# Crystals that contain rubidium: minimum direct gap and mean nearest-neighbour distance

This screening covers 12 crystals that contain rubidium. For each crystal, the minimum direct gap and mean nearest-neighbour distance were computed at the PBE level using VASP.

| crystal | minimum direct gap (eV) | mean nearest-neighbour distance (Å) |
|---|---|---|
| RbLuS2 (R-3m) | 3.10 | 2.8769 |
| Rb2As3 (Fmmm) | 0.41 | 2.9234 |
| RbBa4Sb3O (I4/mcm) | 1.05 | 2.8858 |
| RbLaZr2O6 (Amm2) | 3.53 | 2.2043 |
| Rb6ScAlO6 (Cm) | 2.52 | 2.2834 |
| RbGeI3 (P2_1/m) | 2.58 | 2.9632 |
| Rb3NbTe4 (I-42m) | 1.51 | 3.0122 |
| Rb2HCl (P4/mbm) | 3.44 | 3.0631 |
| RbLuSe2 (R-3m) | 2.59 | 2.9972 |
| RbBr (rock salt) | 4.18 | 3.5109 |
| RbCdCl3 (cubic perovskite) | 2.30 | 2.8599 |
| RbLiNb2O6 (R3) | 4.00 | 2.0040 |

Of all crystals listed, RbBr has the largest minimum direct gap (4.18 eV). Rb2As3 has the smallest minimum direct gap (0.41 eV). Mean nearest-neighbour distance and minimum direct gap show no clear relation in this table. Compare Rb3NbTe4 and Rb2HCl. Their mean nearest-neighbour distances are 3.0122 Å and 3.0631 Å, nearly equal. Their minimum direct gaps are 1.51 eV and 3.44 eV, clearly different.